Mean nearest-neighbour distance and surface energy of films with (110) faces that contain iron

We report here the mean nearest-neighbour distance and surface energy of 21 films with (110) faces that contain iron, as calculated at the SevenNet-l3i5 level in SevenNet.

<table>
<tr><th>crystal</th><th>crystal structure</th><th>film</th><th>mean nearest-neighbour distance (Å)</th><th>surface energy (J/m²)</th></tr>
<tr><td>FeNi3B2(110)</td><td>Fmm2</td><td>7.3 Å</td><td>2.0149</td><td>2.458</td></tr>
<tr><td>Fe3Ni(110)</td><td>Fm-3m</td><td>7.9 Å</td><td>2.4359</td><td>1.857</td></tr>
<tr><td>Fe3C2(110)</td><td>I4/mmm</td><td>8.0 Å</td><td>1.9223</td><td>0.790</td></tr>
<tr><td>Fe2NiPt(110)</td><td>Pmmm</td><td>6.4 Å</td><td>2.4843</td><td>2.256</td></tr>
<tr><td>ScTaFeRu(110)</td><td>P4mm</td><td>8.7 Å</td><td>2.5005</td><td>1.595</td></tr>
<tr><td>Fe(110)</td><td>bcc</td><td>5.9 Å</td><td>2.4451</td><td>2.263</td></tr>
<tr><td>V2FeRu(110)</td><td>P4/mmm</td><td>8.3 Å</td><td>2.4581</td><td>2.136</td></tr>
<tr><td>TiFeB2(110)</td><td>Pmn2_1</td><td>8.0 Å</td><td>1.9425</td><td>2.501</td></tr>
<tr><td>FeNi2(110)</td><td>I4/mmm</td><td>5.3 Å</td><td>2.4423</td><td>2.075</td></tr>
<tr><td>Fe3Pd(110)</td><td>Fm-3m</td><td>6.2 Å</td><td>2.4832</td><td>2.466</td></tr>
<tr><td>AlFe(110)</td><td>CsCl type</td><td>16.3 Å</td><td>2.4671</td><td>1.530</td></tr>
<tr><td>FeCo2Ni(110)</td><td>P4/mmm</td><td>6.9 Å</td><td>2.3992</td><td>2.524</td></tr>
<tr><td>FeNi(110)</td><td>P4/mmm</td><td>8.7 Å</td><td>2.4655</td><td>2.096</td></tr>
<tr><td>Fe2CoPd(110)</td><td>P4/mmm</td><td>3.9 Å</td><td>2.3637</td><td>1.790</td></tr>
<tr><td>TiVMnFe(110)</td><td>P4mm</td><td>6.1 Å</td><td>2.4250</td><td>2.155</td></tr>
<tr><td>Fe2CoCu(110)</td><td>Pmmm</td><td>4.2 Å</td><td>2.3519</td><td>1.674</td></tr>
<tr><td>Fe3Si(110)</td><td>Fm-3m</td><td>4.0 Å</td><td>2.4253</td><td>1.813</td></tr>
<tr><td>FeNi2Pt(110)</td><td>Pmmm</td><td>4.2 Å</td><td>2.3739</td><td>1.613</td></tr>
<tr><td>FeRu2Sn(110)</td><td>Heusler</td><td>4.3 Å</td><td>2.5963</td><td>1.317</td></tr>
<tr><td>Fe2NiSi(110)</td><td>F-43m</td><td>5.9 Å</td><td>2.3708</td><td>1.433</td></tr>
<tr><td>BaFe2S3(110)</td><td>Cmcm</td><td>20.3 Å</td><td>2.3343</td><td>0.177</td></tr>
</table>

We find no evident correlation between the surface energy and the mean nearest-neighbour distance across these crystals. FeCo2Ni(110) shows the highest surface energy (2.524 J/m²) and BaFe2S3(110) the lowest (0.177 J/m²). The surface energy of FeNi3B2(110) (2.458 J/m²) is close to that of Fe3Pd(110) (2.466 J/m²), whereas their mean nearest-neighbour distances differ appreciably (2.0149 Å and 2.4832 Å).